Calculated formation energy and mean nearest-neighbour distance for crystals with the fluorite structure

For 9 crystals with the fluorite structure, the formation energy and mean nearest-neighbour distance given here were computed with MACE-MPA-0, using MACE 0.3.16. The mean atomic mass in the table is not a calculated result but follows directly from the chemical formula.

```
crystal  formation energy (eV/atom)  mean atomic mass (u)  mean nearest-neighbour distance (Å)
CO2                          1.5298                 14.67                                 1.93
SiO2                        -1.8228                 20.03                                 1.98
GeO2                        -1.2227                 34.88                                 2.09
SnO2                        -1.6081                 50.24                                 2.21
LuH2                        -0.7566                 59.00                                 2.17
IrO2                        -0.5714                 74.74                                 2.14
CuMo2                        0.9308                 85.15                                 2.51
RhMo2                        0.7373                 98.27                                 2.57
AuBi2                       -0.0311                204.98                                 3.06
```

The mean atomic mass and the mean nearest-neighbour distance move largely in step, and a larger mean nearest-neighbour distance is found mostly among the crystals whose mean atomic mass is higher. Compare IrO2 with SnO2. The former has the higher mean atomic mass, 74.74 u against 50.24 u, but its mean nearest-neighbour distance is smaller, 2.14 Å against 2.21 Å.

Replacing one element by the next one down its group raises the mean nearest-neighbour distance at every step: CO2 1.93 Å, SiO2 1.98 Å, GeO2 2.09 Å, SnO2 2.21 Å. The mean nearest-neighbour distance ranges from 1.93 Å for CO2 to 3.06 Å for AuBi2.